# Table of mean nearest-neighbour distance and Fermi velocity for crystals that contain palladium

Using optB86b-vdW as implemented in VASP, the mean nearest-neighbour distance and Fermi velocity of 13 crystals that contain palladium were calculated. The results are shown below.

| crystal | structure | mean nearest-neighbour distance (Å) | mean Fermi velocity (×10⁵ m/s) |
|---|---|---|---|
| NiPd2Sn | P4/mmm | 2.77 | 1.7 |
| CoNiPdPt | Pmmm | 2.61 | 2.6 |
| FePd | CsCl type | 2.62 | 2.7 |
| FeNiPdPt | Pmmm | 2.64 | 2.9 |
| FeCo2Pd | P2/m | 2.56 | 3.0 |
| CuPd | CsCl type | 2.59 | 3.8 |
| MnPd | CsCl type | 2.68 | 5.9 |
| NiPdSn2 | P-3m1 | 2.63 | 7.4 |
| LiPd | CsCl type | 2.57 | 7.5 |
| MgPd | CsCl type | 2.73 | 8.0 |
| Zn2NiPd | Pmmm | 2.56 | 8.1 |
| PdPtSn2 | P-3m1 | 2.75 | 8.7 |
| CuPdSn2 | P-3m1 | 2.69 | 10.0 |

The mean nearest-neighbour distance does not follow the Fermi velocity in any clear way here.